The band gap and layer spacing of sheets that contain indium

For 6 sheets that contain indium, the following table gives the band gap and layer spacing. All values were calculated with r2SCAN+rVV10, using VASP.

\begin{tabular}{lrrr}
\hline
crystal & form & band gap (eV) & layer spacing (Å) \\
\hline
In2GeTe4 & 2 layers & 0.0 & 13.604 \\
GaInSe3 & 2 layers & 0.0 & 9.632 \\
InTe & 3 layers & 1.1 & 8.969 \\
InSe & parallel, Se over a hollow & 1.5 & 8.448 \\
In2SeS & 2 layers & 1.7 & 8.363 \\
GaInS2 & 3 layers & 1.9 & 8.029 \\
\hline
\end{tabular}

Crystals with a larger band gap mostly have a smaller layer spacing.